For 12 films that contain titanium, the density of states near the Fermi level and work function were calculated with HSE06 using the unnamed plane-wave code. The results are given below. All structures were relaxed with r2SCAN before these calculations.

```
crystal             crystal structure    film  DOS within 0.2 eV of the Fermi level (states/eV per atom)  work function (eV)
TiV2C2(11-20)                    R-3m  10.3 Å                                                       0.34               3.308
Zr3Ti3SiGe2(10-10)              P-62m   6.1 Å                                                       0.85               3.495
TiTa2Si2(100)                  P4/mbm   9.9 Å                                                       0.50               4.234
LaTiO3(100)                      Pnma  11.2 Å                                                       0.28               2.866
Ti4Al5Ag(110)                  P4/mmm   6.0 Å                                                       0.78               4.176
Ti2N(110)                      rutile   6.9 Å                                                       0.42               3.594
TiRu2Si(110)                  Heusler  10.5 Å                                                       0.27               4.234
Ti5AlSb2(101)                  I4/mcm   6.9 Å                                                       0.58               3.768
TiTa4Mo5(110)                  P4/mmm   9.0 Å                                                       0.67               4.756
Ti2AlO5(001)                     Cmcm   4.8 Å                                                       0.36               3.418
TiSe(11-20)                 NiAs type  10.1 Å                                                       0.34               3.718
Ti6NO2(11-20)                   P-31m   5.1 Å                                                       0.72               3.365
```

At 0.85 states/eV per atom, the density of states near the Fermi level of Zr3Ti3SiGe2(10-10) is the highest in the set. That of TiRu2Si(110), 0.27 states/eV per atom, is the lowest. No consistent relation between the work function and the density of states near the Fermi level is apparent here. Although TiV2C2(11-20) and Ti6NO2(11-20) differ little in work function, with 3.308 eV and 3.365 eV, the density of states near the Fermi level is 0.34 states/eV per atom for TiV2C2(11-20) and 0.72 states/eV per atom for Ti6NO2(11-20).